# Results for films that contain oxygen: mean nearest-neighbour distance and surface energy

We computed the mean nearest-neighbour distance and surface energy of 13 films that contain oxygen at the MACE-MPA-0 level in MACE 0.3.16, and the table gathers the values.

| crystal | crystal structure | film | mean nearest-neighbour distance (Å) | surface energy (J/m²) |
|---|---|---|---|---|
| BaSrO2(11-20) | P-6m2 | 7.3 Å | 2.470 | 0.62 |
| Y2O3(0001) | P-3m1 | 5.9 Å | 2.298 | 0.74 |
| Ba2TaBiO6(010) | C2/m | 9.1 Å | 2.172 | 0.81 |
| Mg3Zn2O5(010) | Immm | 6.4 Å | 2.128 | 0.75 |
| CaSnO3(11-20) | R-3 | 5.5 Å | 2.084 | 1.07 |
| YScO3(11-20) | P3m1 | 7.1 Å | 2.081 | 1.21 |
| TaFeO4(001) | P2_1/c | 7.6 Å | 1.942 | 1.12 |
| ScHfTaO6(100) | P4_2nm | 4.8 Å | 1.935 | 1.01 |
| AlIn2Cu3O6(010) | C2/m | 9.6 Å | 1.910 | 0.99 |
| TiO2(001) | Pnma | 18.1 Å | 1.871 | 0.84 |
| Ge2N2O(010) | Cmc2_1 | 11.7 Å | 1.790 | 1.44 |
| KCaCO3F(11-20) | P-6m2 | 12.9 Å | 1.786 | 0.45 |
| BaMgC2O6(11-20) | R-3m | 5.0 Å | 1.508 | 0.81 |

Comparing the surface energy with the mean nearest-neighbour distance, no clear trend emerges across these crystals. Looking at the mean nearest-neighbour distance, the largest value belongs to BaSrO2(11-20) (2.470 Å) and the smallest to BaMgC2O6(11-20) (1.508 Å).